Values of Poisson's ratio, volume per atom and elastic constant C44 for crystals of space group P4mm

The table lists the Poisson's ratio, volume per atom and elastic constant C44 of 9 crystals of space group P4mm, calculated with PBEsol in VASP 6.6.1.

| crystal | Poisson's ratio | volume per atom (Å³) | C44 (GPa) |
|---|---|---|---|
| ReMoO6 | 0.2953 | 13.511 | 64 |
| Al4CoRh2Ru | 0.2571 | 12.697 | 127 |
| ZnIrRuSn | 0.3197 | 14.868 | 96 |
| TaAlNiRu | 0.3627 | 13.763 | 91 |
| AlGaNiPd | 0.3601 | 12.985 | 87 |
| Rb2Mg2SbP | 0.2228 | 29.694 | 12 |
| K2Ag2TeSe | 0.2943 | 27.239 | 11 |
| K2Mg2SbP | 0.2273 | 27.884 | 13 |
| KNaAl2Ge2 | 0.3335 | 23.402 | 15 |

The volume per atom of Rb2Mg2SbP, 29.694 Å³, is the largest in the table, and that of Al4CoRh2Ru, 12.697 Å³, is the smallest. On the whole, the volume per atom falls as the elastic constant C44 rises, though not in every case. A counterexample is ZnIrRuSn, whose elastic constant C44 of 96 GPa is higher than the 64 GPa of ReMoO6, while its volume per atom, 14.868 Å³, is larger than the 13.511 Å³ found for ReMoO6.